### Computed minimum optical phonon frequency, maximum zone-centre phonon frequency without LO shift and density across crystals of four elements

The table lists the minimum optical phonon frequency, maximum zone-centre phonon frequency without LO shift and density of 10 crystals of four elements, calculated with MACE-MPA-0 in MACE. Unlike the other columns, the mean atomic mass follows directly from the formula.

```
crystal      structure  min. optical phonon at Γ (cm⁻¹)  mean atomic mass (u)  max. phonon at Γ, no LO shift (cm⁻¹)  density (g/cm³)
Zn2GaCuTe4       I-42m                             55.3                  96.8                                185.35             5.51
La2GaNi8Cu       P-6m2                             60.4                  73.4                                276.46             8.21
Pt2Ir2SiGe3         Pm                             54.2                 127.6                                349.00            13.30
Ti4AlInP2        P-6m2                             80.8                  49.4                                384.26             4.71
TaNbCS            Imm2                             93.7                  79.5                                386.30             9.72
HfWMoC2            R3m                             87.2                  96.5                                592.88            12.78
NaLiCu2O4          P-1                            115.5                  27.6                                625.02             4.14
BaCo2CN           Fmmm                            -27.2                  56.2                                682.61             5.45
HfTi2VO8          Pmmm                           -167.4                  37.8                                782.54             5.62
K3Cr2AgO8        P-3m1                            -34.9                  32.7                                943.84             3.17
```

The highest density in the table belongs to Pt2Ir2SiGe3, at 13.30 g/cm³, and the lowest to K3Cr2AgO8, at 3.17 g/cm³. The mean atomic mass and the density mostly rise together across the table. Compare Zn2GaCuTe4 with La2GaNi8Cu: the mean atomic mass is 96.8 u against 73.4 u, while the density is 5.51 g/cm³ against 8.21 g/cm³, so Zn2GaCuTe4 has the lower density despite the higher mean atomic mass. The lower density of Zn2GaCuTe4 comes from its larger volume per atom, 29.16 Å³ compared with 14.83 Å³ for La2GaNi8Cu. This more than offsets its heavier atoms, because density is mass over volume per atom. Negative values in the phonon table denote imaginary frequencies. They show that the structure is not stable in this form.